Table of mean nearest-neighbour distance, minimum optical phonon frequency and density: crystals of four elements

The table below gives the mean nearest-neighbour distance, minimum optical phonon frequency and density of 15 crystals of four elements. All values were calculated with r2SCAN in the unnamed code.

\begin{tabular}{lrrr}
\hline
crystal & mean nearest-neighbour distance (Å) & min. optical phonon at Γ (cm⁻¹) & density (g/cm³) \\
\hline
AlGaIn2As4 (R3m) & 2.5013 & 40 & 5.08 \\
Al2GaBN4 (Pm) & 1.7383 & -172 & 4.18 \\
ScZnAsSe (R3m) & 2.4926 & 44 & 4.27 \\
MgHfIn2O6 (P-3m1) & 2.0892 & 66 & 6.93 \\
AlAg2BS4 (I-4) & 2.1372 & 37 & 4.25 \\
TlCu2BSe4 (I-4) & 2.2520 & 52 & 6.48 \\
AlInSbP (P3m1) & 2.5636 & 56 & 4.48 \\
BaZrAl2O6 (R32) & 1.9956 & -232 & 5.79 \\
LaTaPb2O6 (I4/m) & 2.1584 & -136 & 8.95 \\
Sc2TiSnO7 (Cm) & 1.9078 & 86 & 4.04 \\
MgCd4Te3Se2 (R3m) & 2.7065 & 22 & 5.23 \\
Y2ScInN4 (R-3m) & 2.3519 & 95 & 6.14 \\
GaInSbAs (Pmc2\_1) & 2.5861 & 35 & 5.53 \\
SiSn2PbO8 (Cmmm) & 1.9224 & 95 & 7.35 \\
Mg3ZnSi2O8 (R-3m) & 1.7782 & 144 & 4.06 \\
\hline
\end{tabular}

The minimum optical phonon frequency ranges from -232 cm⁻¹ for BaZrAl2O6 to 144 cm⁻¹ for Mg3ZnSi2O8. In this table, the minimum optical phonon frequency and the mean nearest-neighbour distance show no clear relation. The mean minimum optical phonon frequency is -54 cm⁻¹ for the 5 crystals that contain aluminium and 50 cm⁻¹ for all others. Read the phonon frequencies in the table with care. A negative value denotes an imaginary frequency, and this tells us that the structure is not stable in this form.